## Defect formation energy and gap between filled and empty levels for a set of point defects in crystals that contain tin

For this part of the work we calculated the defect formation energy and gap between filled and empty levels of 6 point defects in crystals that contain tin, using r2SCAN as implemented in VASP 6.6.1, and the results are collected in the table below.

```json
[
  {"crystal": "SnPb5Se2S4", "crystal structure": "Cmmm", "defect": "Sn-on-Se antisite (site 1 of 2), cell of 24 atoms", "defect formation energy (eV)": 2.67, "gap between filled and empty levels (eV)": 0.00},
  {"crystal": "Si9Sn", "crystal structure": "R3m", "defect": "Sn-on-Si antisite (site 1 of 9), cell of 30 atoms", "defect formation energy (eV)": -0.34, "gap between filled and empty levels (eV)": 0.08},
  {"crystal": "HfSi2Ge2SnN8", "crystal structure": "P1", "defect": "Ge vacancy (site 1 of 2), cell of 27 atoms", "defect formation energy (eV)": 6.46, "gap between filled and empty levels (eV)": 0.57},
  {"crystal": "Si7Sn", "crystal structure": "P-43m", "defect": "Si-on-Sn antisite, cell of 64 atoms", "defect formation energy (eV)": -0.72, "gap between filled and empty levels (eV)": 0.47},
  {"crystal": "Si4Ge5Sn", "crystal structure": "I-4m2", "defect": "Ge vacancy (site 1 of 3), cell of 29 atoms", "defect formation energy (eV)": 1.49, "gap between filled and empty levels (eV)": 0.00},
  {"crystal": "Pt2SnSe3S3", "crystal structure": "–", "defect": "Se vacancy (site 3 of 3), sheet, cell of 26 atoms", "defect formation energy (eV)": 2.09, "gap between filled and empty levels (eV)": 0.45}
]
```

Of all the entries, the Ge vacancy in HfSi2Ge2SnN8 shows the highest defect formation energy, namely 6.46 eV, and the Si-on-Sn antisite in Si7Sn the lowest, namely −0.72 eV. We see no clear relation between the defect formation energy and the gap between filled and empty levels in this table.

The defect energies are for neutral defects, taking the pure elements as the reservoir for the atoms that are added or removed.